For 10 films that contain silicon, the density of states near the Fermi level and net spin moment per atom were calculated with PBE in SIESTA. The results follow.

| crystal | crystal structure | film | DOS within 0.2 eV of the Fermi level (states/eV per atom) | net moment per atom (μB) |
|---|---|---|---|---|
| HfCoSi(110) | half-Heusler | 8.2 Å | 0.723 | 0.00 |
| TiCoMo2Si2(110) | – | 8 Å, Ti at the surface | 0.823 | 0.13 |
| Cr2Ni5Mo3Si5(110) | – | 10 Å, Cr at the surface | 1.032 | 0.59 |
| Fe3Si(110) | Fm-3m | 4.0 Å | 1.074 | 1.75 |
| Ni2MoSi3(111) | – | 13 Å, Mo at the surface | 0.471 | 0.39 |
| LaMn2Si2(101) | I4/mmm | 7.5 Å | 0.809 | 0.95 |
| V2Ni5Mo3Si5(110) | – | 10 Å, V at the surface | 1.357 | 0.32 |
| Co2PdRuSi4(100) | – | 9 Å, Pd at the surface | 0.689 | 0.10 |
| MnIrSi(010) | Pnma | 5.8 Å | 0.663 | 1.26 |
| Fe3RuSi4(001) | – | 9 Å, Ru at the surface | 0.896 | 0.23 |

Of all entries, Fe3Si(110) has the largest net spin moment per atom, at 1.75 μB. HfCoSi(110) has the smallest, at 0.00 μB. The data give no clear trend of net spin moment per atom with density of states near the Fermi level. TiCoMo2Si2(110) and LaMn2Si2(101) have nearly the same density of states near the Fermi level, 0.823 states/eV per atom and 0.809 states/eV per atom, but clearly different net spin moments per atom, 0.13 μB and 0.95 μB. Crystals that contain cobalt, 3 in number, show a mean net spin moment per atom of 0.08 μB, while the others show 0.78 μB.